Below are the maximum zone-centre phonon frequency without LO shift, minimum optical phonon frequency and mean nearest-neighbour distance of 16 crystals that contain nickel, all calculated in SevenNet at the SevenNet-0 level.

| crystal | structure | max. phonon at Γ, no LO shift (cm⁻¹) | min. optical phonon at Γ (cm⁻¹) | mean nearest-neighbour distance (Å) |
|---|---|---|---|---|
| Co3NiB2 | Fmm2 | 514.7 | -198.8 | 2.119 |
| LaYNi2O6 | P4/mmm | 553.4 | -132.5 | 2.055 |
| Li2CoNiO4 | P-3m1 | 494.2 | -86.9 | 1.985 |
| Ni2PBr | P-6m2 | 332.8 | -81.4 | 2.396 |
| Y2AlNiO6 | R-3 | 592.0 | -76.4 | 1.981 |
| VNiPt2Si2 | Pmc2_1 | 373.0 | -39.7 | 2.425 |
| Na2AlNiF7 | Imma | 566.3 | -34.3 | 1.954 |
| In4NiAg | I422 | 146.1 | 29.6 | 2.849 |
| NiPtGe | Pm | 273.5 | 41.8 | 2.412 |
| Ni3IrSi2 | P-3m1 | 373.1 | 66.7 | 2.373 |
| LiNi3Cu3Sn | Amm2 | 369.4 | 73.7 | 2.528 |
| ZnInNiSb | P3m1 | 243.2 | 76.3 | 2.587 |
| Ni4N | R-3m | 451.6 | 79.1 | 2.144 |
| MnFeNi6 | P4/mmm | 288.2 | 129.1 | 2.506 |
| NiCuRh | I4mm | 255.9 | 131.9 | 2.535 |
| VCrNi8 | P4/m | 281.1 | 135.0 | 2.467 |

Where the maximum zone-centre phonon frequency without LO shift is higher, the mean nearest-neighbour distance tends to be smaller. LiNi3Cu3Sn goes against this: its maximum zone-centre phonon frequency without LO shift is higher than that of NiPtGe (369.4 cm⁻¹ against 273.5 cm⁻¹), yet its mean nearest-neighbour distance is larger (2.528 Å against 2.412 Å).

Any negative phonon frequency in the table is an imaginary one, and its presence means that this form of the structure is not stable. Whether every crystal here can be made is not shown by such calculations, and some exist only on paper.